## Results for crystals of space group C2/m: minimum direct gaps

The following table gives the minimum direct gaps for 9 crystals of space group C2/m. The values are results of LAK calculations run in VASP. The crystal structures had been relaxed with r2SCAN beforehand. No calculation is involved in the mean atomic mass, which is fixed by the chemical formula.

```
crystal	minimum direct gap (eV)	mean atomic mass (u)
ZrHfO4	5.6	55.6
Sr2HfSnO6	5.3	56.8
Nb2O5	3.4	38.0
MoPb2O5	3.3	73.8
SiSn3O8	2.5	42.7
Zn2GeSnO6	2.4	41.8
Cd4PbS5	2.3	81.7
CdSnO3	1.4	55.8
Si2Ge	1.1	42.9
```

The minimum direct gap ranges from 1.1 eV for Si2Ge to 5.6 eV for ZrHfO4. Within this set, the minimum direct gap shows no evident dependence on the mean atomic mass. The crystals Sr2HfSnO6 and CdSnO3 have nearly the same mean atomic mass (56.8 u and 55.8 u) but clearly different values of minimum direct gap (5.3 eV and 1.4 eV).